## Computed refractive index, effective electron mass and effective hole mass for a set of crystals that contain silicon

This section reports the refractive index, effective electron mass and effective hole mass of 6 crystals that contain silicon. The values were calculated with the unnamed code, using LDA.

<table>
<tr><th>crystal</th><th>structure</th><th>long-wavelength refractive index</th><th>electron mass (mₑ)</th><th>hole mass (mₑ)</th></tr>
<tr><td>ThHfSi2O8</td><td>I-4m2</td><td>1.97</td><td>1.7</td><td>1.192</td></tr>
<tr><td>Si3SnC4</td><td>P-43m</td><td>2.80</td><td>0.6</td><td>0.609</td></tr>
<tr><td>Li2SiO3</td><td>Cmc2_1</td><td>1.65</td><td>0.6</td><td>2.342</td></tr>
<tr><td>SiSn3C4</td><td>P-43m</td><td>3.00</td><td>0.5</td><td>0.502</td></tr>
<tr><td>Si3Ge3N8</td><td>Imm2</td><td>2.43</td><td>0.4</td><td>0.753</td></tr>
<tr><td>SnSiO4</td><td>Cmmm</td><td>2.01</td><td>0.3</td><td>1.254</td></tr>
</table>

The refractive indices roughly run against the effective hole masses, with the lower refractive indices found mostly among the crystals of larger effective hole mass. A counterexample is SnSiO4, whose effective hole mass (1.254 mₑ) is larger than that of ThHfSi2O8 (1.192 mₑ) but whose refractive index (2.01) is higher than the value for ThHfSi2O8 (1.97). Of the crystals listed, SiSn3C4 has the highest refractive index, 3.00, and Li2SiO3 has the lowest refractive index, 1.65.